Computed Young's modulus, Debye temperature, volume per atom and elastic constant C44 for a set of crystals with the fcc structure

The table lists the Young's modulus, Debye temperature, volume per atom and elastic constant C44 of 15 crystals with the fcc structure. All values were calculated with PET-OMAD-S in UPET.

| crystal | Young's modulus (GPa) | elastic Debye temperature (K) | volume per atom (Å³) | C44 (GPa) |
|---|---|---|---|---|
| La | 4.7 | 51 | 33.760 | 1.39 |
| Sr | 16.2 | 134 | 51.972 | 11.80 |
| Pb | 22.7 | 91 | 30.056 | 12.57 |
| Ca | 21.6 | 218 | 40.498 | 14.99 |
| Sc | 62.0 | 319 | 23.561 | 29.94 |
| Y | 57.5 | 232 | 30.785 | 30.37 |
| Al | 97.0 | 482 | 16.180 | 42.71 |
| Pt | 112.5 | 186 | 14.998 | 53.58 |
| Pd | 92.2 | 226 | 14.536 | 65.62 |
| Cu | 139.2 | 351 | 11.319 | 83.77 |
| Tc | 262.9 | 404 | 14.080 | 134.08 |
| Mn | 217.8 | 463 | 10.367 | 145.66 |
| Re | 388.4 | 359 | 14.606 | 164.63 |
| Rh | 438.9 | 519 | 13.478 | 200.74 |
| Ir | 637.1 | 462 | 14.034 | 293.37 |

Across the table, the volume per atom is largest for Sr and smallest for Mn. The two values are 51.972 Å³ and 10.367 Å³. The data show a tendency for the volume per atom and the elastic constant C44 to move in opposite directions. A crystal with a larger volume per atom mostly has a lower elastic constant C44. One exception concerns Re and Cu. Of the two, Re has the larger volume per atom, at 14.606 Å³ compared with 11.319 Å³. Its elastic constant C44 of 164.63 GPa is nevertheless higher than the 83.77 GPa found for Cu. With 14.080 Å³ and 14.034 Å³, the volumes per atom of Tc and Ir are close. Their elastic constants C44 of 134.08 GPa and 293.37 GPa are not.